The volume per atom and elastic constant C44 of crystals of space group R3m

We look at 8 crystals of space group R3m in this table. The columns hold the volume per atom and elastic constant C44. Every value was calculated with VASP using PBE.

| crystal | volume per atom (Å³) | C44 (GPa) |
|---|---|---|
| AlGaPN | 15.9 | 52.44 |
| Al4GaSbAs4 | 24.9 | 32.29 |
| MgHgTeSe | 31.9 | 11.35 |
| ZnCd3HgTe5 | 35.0 | 12.46 |
| Zr2Rh2BiSb | 21.7 | 57.05 |
| Al2GaInP4 | 22.2 | 37.23 |
| LiYTe2 | 37.5 | 2.06 |
| Al4GaSb2As3 | 26.1 | 30.51 |

The elastic constant C44 and the volume per atom tend to move in opposite directions in this table. A crystal with a higher elastic constant C44 will most often have a smaller volume per atom. A few may break the pattern. The trend does not hold for every pair. Compare ZnCd3HgTe5 with MgHgTeSe. The elastic constant C44 of ZnCd3HgTe5 is 12.46 GPa, that of MgHgTeSe is 11.35 GPa. But the volume per atom of ZnCd3HgTe5 is larger, at 35.0 Å³ against 31.9 Å³.